For 16 crystals of space group Pm-3m that contain carbon, the table gives the formation energy and lattice parameter a as obtained from PET-OMat-S calculations carried out with UPET.

| crystal | formation energy (eV/atom) | a (Å) |
|---|---|---|
| Sc3TlC | -0.6466 | 4.56 |
| ZnCo3C | -0.0453 | 3.73 |
| AlFe3C | -0.2002 | 3.73 |
| Ca3SeC | -0.5808 | 4.95 |
| Co4C | 0.1867 | 3.71 |
| Ti4C3N | -1.1347 | 4.31 |
| SrC6 | 1.8294 | 4.15 |
| MgCo3C | -0.0954 | 3.77 |
| Hf4C3N | -1.2674 | 4.62 |
| Ca3CS | -0.5139 | 4.91 |
| Zr4C3N | -1.1851 | 4.68 |
| Nb4CN3 | -0.8198 | 4.47 |
| Fe3GeC | 0.0017 | 3.72 |
| Mn4C | -0.0512 | 3.78 |
| V4C3N | -0.6160 | 4.15 |
| Zr4CN3 | -1.6245 | 4.62 |

The formation energy ranges from -1.6245 eV/atom for Zr4CN3 to 1.8294 eV/atom for SrC6. Crystals with a higher formation energy tend to have a smaller lattice parameter a, although the trend is not without exceptions.

Ca3CS and Ti4C3N go against this trend. Ca3CS has the higher formation energy of the two (-0.5139 eV/atom against -1.1347 eV/atom), yet its lattice parameter a, 4.91 Å, is larger than that of Ti4C3N, 4.31 Å. The series Ti4C3N -1.1347 eV/atom, Zr4C3N -1.1851 eV/atom, Hf4C3N -1.2674 eV/atom replaces a single element by the next one down its group, and each step lowers the formation energy. The mean formation energy is -1.1079 eV/atom for the 6 crystals that contain nitrogen and -0.0116 eV/atom for all other crystals in the table.